This table covers 11 vanadium-doped crystals. Their distance to the site's neighbours and change in volume per atom come from PET-OMat-S calculations run in UPET.

| crystal | crystal structure | defect | mean distance to neighbours (Å) | change in volume (%) |
|---|---|---|---|---|
| Ta | bcc | V-doped, cell of 32 atoms | 2.81 | -0.7 |
| TiAlRu2 | Heusler | V-doped, cell of 32 atoms | 2.60 | -0.5 |
| FeCo | CsCl type | V-doped, cell of 32 atoms | 2.47 | 0.4 |
| ZnAg2SnS4 | I-42m | V-doped, cell of 32 atoms | 2.23 | -2.1 |
| Zr4HfO10 | I4/m | V-doped, cell of 60 atoms | 2.19 | -0.3 |
| Ta3Nb5N8 | Pm | V-doped, cell of 32 atoms | 2.17 | -1.2 |
| TaMoN2 | P-6 | V-doped, cell of 36 atoms | 2.12 | -0.7 |
| SrTiO3 | cubic perovskite | V-doped, cell of 40 atoms | 1.96 | -0.3 |
| NbGaO4 | P2/c | V-doped, cell of 48 atoms | 1.94 | -1.0 |
| WMoO6 | P4/mmm | V-doped, cell of 32 atoms | 1.90 | -1.3 |
| Al2SiO5 | P-1 | V-doped, cell of 32 atoms | 1.81 | 2.3 |

No clear link between the change in volume per atom and the distance to the site's neighbours appears in these data. Of the crystals listed, 5 contain oxygen. Their mean distance to the site's neighbours is 1.96 Å, while that of the others is 2.40 Å.